### Minimum direct gap and electron affinity for a set of films with (11-20) faces

Please find below the minimum direct gap and electron affinity of 20 films with (11-20) faces, which I calculated with PBE in GPAW.

```
crystal            crystal structure                     film  minimum direct gap (eV)  electron affinity (eV)
AlBAs2(11-20)                    R3m                   13.0 Å                     0.79                   4.523
ZnBeTeS(11-20)                   R3m                    3.9 Å                     3.24                   2.855
ZnSiN2(11-20)                    R3m                    7.6 Å                     1.21                   4.306
Si(11-20)                        R-3          7.1 Å, H-capped                     1.62                   3.480
SnGeSiC(11-20)                  P3m1                    7.5 Å                     0.16                   4.386
TaGaC2(11-20)                    R3m                    6.9 Å                     0.68                   3.590
AlGaSbP(11-20)                   R3m                    4.2 Å                     1.86                   3.504
GaSb(11-20)                 wurtzite                    8.8 Å                     1.16                   3.833
CdSnTe2(11-20)                  R-3m                    4.5 Å                     1.32                   4.089
Y2Al2SO5(11-20)                    –   11 Å, S at the surface                     3.32                   4.200
SiC(11-20)                  wurtzite          9.3 Å, H-capped                     2.86                   2.215
CaMg2Bi2(11-20)                    –  10 Å, Bi at the surface                     0.68                   3.454
K2Pb2SbP(11-20)                 P3m1                    8.9 Å                     0.41                   3.165
MgSnN2(11-20)                  P-6m2                    3.7 Å                     0.75                   4.450
MgZnO2(11-20)                    R3m                    4.9 Å                     2.19                   3.436
GeSn2Te2Se(11-20)               P3m1                    6.5 Å                     0.85                   4.154
Na3Li3Sb2(11-20)                P3m1                    7.6 Å                     0.67                   2.676
GaInAs2(11-20)                  P3m1                    6.3 Å                     1.26                   4.332
Zn2TeSe(11-20)                     –   8 Å, Te at the surface                     2.15                   3.417
SiGe2Sn(11-20)                   R3m          8.3 Å, H-capped                     1.16                   3.632
```

The minimum direct gap is largest for Y2Al2SO5(11-20) and smallest for SnGeSiC(11-20), at 3.32 eV and 0.16 eV. In this table, the electron affinity and the minimum direct gap do not appear to be related in any clear way. The electron affinity is 3.454 eV for CaMg2Bi2(11-20) and 3.436 eV for MgZnO2(11-20), practically the same. The minimum direct gap, by contrast, is 0.68 eV and 2.19 eV respectively. Averaged over the 4 crystals that contain zinc, the minimum direct gap is 2.20 eV. For the remaining crystals it is 1.22 eV.